We compute the band gaps of 6 crystals of space group I-42d with HSE06@PBE, using GPAW, and collect the results in the table below. The crystal structures come from a prior relaxation with PBE. The mean atomic mass does not come from the calculations but follows directly from the formula.

```
crystal  mean atomic mass (u)  band gap (eV)
LiBO2                    12.4           9.15
SiO2                     20.0           7.54
SiS2                     30.7           4.33
LiAgF2                   38.2           3.16
GeS2                     45.6           3.59
SnS2                     60.9           2.85
```

A higher mean atomic mass mostly goes with a smaller band gap in this set. One exception is GeS2: its mean atomic mass is higher than that of LiAgF2 (45.6 u against 38.2 u), yet its band gap is larger (3.59 eV against 3.16 eV).